**Lattice parameter a and density for a set of crystals of the NiAs type**

The lattice parameter a and density given here for 7 crystals of the NiAs type are calculated values, obtained with AM05 in VASP. Unlike the other columns, the mean atomic mass is derived directly from the formula rather than calculated.

\begin{tabular}{lrrr}
\hline
crystal & mean atomic mass (u) & a (Å) & density (g/cm³) \\
\hline
CdS & 72.2 & 3.83 & 5.932 \\
PtAs & 135.0 & 3.87 & 12.831 \\
NaBr & 51.4 & 4.13 & 3.084 \\
PtSb & 158.4 & 4.17 & 12.855 \\
InAu & 155.9 & 4.28 & 11.814 \\
AuSn & 157.8 & 4.33 & 11.677 \\
PtBi & 202.0 & 4.36 & 14.866 \\
\hline
\end{tabular}

The lattice parameter a ranges from 3.83 Å for CdS to 4.36 Å for PtBi. A general tendency is observed for the lattice parameter a and the mean atomic mass to rise together.

An exception is formed by NaBr and CdS: NaBr has the larger lattice parameter a (4.13 Å against 3.83 Å), yet its mean atomic mass is lower (51.4 u against 72.2 u). In the series PtAs 3.87 Å, PtSb 4.17 Å, PtBi 4.36 Å, one element is replaced by the next one down its group, and the lattice parameter a rises at each step.